Calculations with LDA in GPAW 26.7.0 provided the effective electron mass and minimum direct gap of the 8 sheets that contain sulfur in the table. Structural relaxation was carried out beforehand with PBEsol.

| crystal | electron mass (mₑ) | minimum direct gap (eV) |
|---|---|---|
| Pb3SO6 | 0.6 | 2.745 |
| GaIn2Sb3S9 | 0.2 | 1.246 |
| Sn3SO6 | 0.6 | 2.315 |
| SnPHS3 | 1.2 | 2.127 |
| Sr3SO6 | 0.6 | 2.541 |
| GeSnSb4S8 | 0.2 | 0.725 |
| Mo3Se2S4 | 0.5 | 1.721 |
| MoS2 | 0.5 | 1.809 |

- With some exceptions, the crystals with a larger effective electron mass are also those with a larger minimum direct gap.
- One deviation concerns SnPHS3 and Pb3SO6: with 1.2 mₑ against 0.6 mₑ, SnPHS3 has the larger effective electron mass, yet its minimum direct gap, 2.127 eV, is smaller than the 2.745 eV of Pb3SO6.
- Grouping the table by whether the crystals contain oxygen gives a mean minimum direct gap of 2.534 eV for those 3 crystals and 1.526 eV for the others.
- Pb3SO6 has the largest minimum direct gap of all entries, 2.745 eV, while GeSnSb4S8 has the smallest minimum direct gap, 0.725 eV.